I ran PBE calculations in GPAW for 13 films that contain palladium, and the table gives the resulting mean nearest-neighbour distance and surface energy.

| crystal | crystal structure | film | mean nearest-neighbour distance (Å) | surface energy (J/m²) |
|---|---|---|---|---|
| NiPdTe4(010) | C2/m | 8.0 Å | 2.5640 | 0.536 |
| BaPd2As2(100) | I4/mmm | 4.5 Å | 2.6324 | 0.562 |
| PdSeS(100) | Pca2_1 | 11.7 Å | 2.2907 | 0.458 |
| TaPd3(100) | I4/mmm | 3.9 Å | 2.6376 | 1.956 |
| AuPdSn8(010) | C222 | 5.9 Å | 2.7954 | 0.257 |
| Na4PdPtAs4(100) | C2/m | 13.6 Å | 2.7239 | 0.246 |
| NaScPd2(110) | P4/mmm | 4.6 Å | 2.7368 | 0.801 |
| Co3PdGe4(100) | C2/m | 5.8 Å | 2.3768 | 1.740 |
| PdIr(110) | P4/mmm | 5.8 Å | 2.6848 | 2.103 |
| PdSe2(010) | Pa-3 | 9.4 Å | 2.4744 | 0.206 |
| PdSi(100) | Pnma | 11.2 Å | 2.4351 | 1.491 |
| PdRuGe2(010) | Pmn2_1 | 5.8 Å | 2.4936 | 1.806 |
| PdPtSi4(11-20) | R-3m | 6.5 Å | 2.4993 | 0.831 |

PdSe2(010) shows the lowest surface energy (0.206 J/m²), and PdIr(110) the highest (2.103 J/m²). I see no clear relation between the surface energy and the mean nearest-neighbour distance in this table.